### Calculated elastic constant C33 and Debye temperature for crystals of four elements

The elastic constant C33 and Debye temperature tabulated here were calculated for 12 crystals of four elements. The calculations used MACE-MPA-0 and were run in MACE.

| crystal | structure | C33 (GPa) | elastic Debye temperature (K) |
|---|---|---|---|
| BaInAuAs2 | P3m1 | 50 | 177.16 |
| LiMg2InS4 | I-42m | 65 | 321.77 |
| CaTiTeO2 | P3m1 | 130 | 297.63 |
| GaInBi2O6 | R3 | 147 | 313.27 |
| Ni3PtRu3Ge4 | P3m1 | 231 | 286.56 |
| LuInCu2O4 | P-3m1 | 271 | 312.45 |
| Mg4HfGeO8 | P3m1 | 276 | 389.62 |
| Sr2ZrSnO6 | P4/mmm | 281 | 527.32 |
| Y2ScAlO6 | P4/mmm | 340 | 671.29 |
| HfTiCrN3 | I4mm | 405 | 517.06 |
| LuScAl2O6 | P4/mmm | 408 | 704.25 |
| TaNb4VN6 | P-6 | 462 | 467.90 |

The Debye temperature and the elastic constant C33 broadly rise together: entries whose Debye temperature is higher mostly have an elastic constant C33 that is higher too. One departure from the trend involves LiMg2InS4 and Ni3PtRu3Ge4. The Debye temperature is 321.77 K for LiMg2InS4 and 286.56 K for Ni3PtRu3Ge4, whereas the elastic constant C33 is 65 GPa and 231 GPa respectively, so the elastic constant C33 of LiMg2InS4 is lower despite its higher Debye temperature. The 4 crystals that contain indium have a mean Debye temperature of 281.16 K, against 482.70 K for the rest.